# Calculated electron affinity, band gap and ionisation energy for films with (110) faces

I calculated the electron affinity, band gap and ionisation energy of 10 films with (110) faces with r2SCAN+D4 in VASP, and the results are in the table below. I should mention that the geometries were relaxed with r2SCAN before these calculations were done.

```
crystal       crystal structure    film  electron affinity (eV)  band gap (eV)  ionisation energy (eV)
Li2SiO3(110)             Cmc2_1  13.7 Å                     2.0            5.1                     7.1
KCl(110)              CsCl type   7.9 Å                     0.8            5.0                     5.8
SiO2(110)                rutile  11.9 Å                     3.5            4.8                     8.3
RbBr(110)             rock salt  12.4 Å                     1.3            4.4                     5.7
NaHS(110)                P2_1/m   8.7 Å                     1.3            3.9                     5.3
ZnS(110)            zinc blende  11.4 Å                     3.4            2.9                     6.3
MgO(110)              rock salt  10.4 Å                     2.2            2.7                     4.8
LaSO(110)                  Cmce  10.7 Å                     1.6            2.2                     3.8
HgCdTe2(110)             Pmc2_1  11.9 Å                     4.2            1.1                     5.3
Ca2AuN(110)                Cmcm   6.8 Å                     2.3            0.3                     2.5
```

The smallest band gap belongs to Ca2AuN(110), at 0.3 eV. The largest belongs to Li2SiO3(110), at 5.1 eV. On the whole, the ionisation energy tends to be higher where the band gap is larger. This does not hold for RbBr(110) and ZnS(110). Although RbBr(110) has a larger band gap, 4.4 eV against 2.9 eV, its ionisation energy of 5.7 eV is lower than the 6.3 eV of ZnS(110).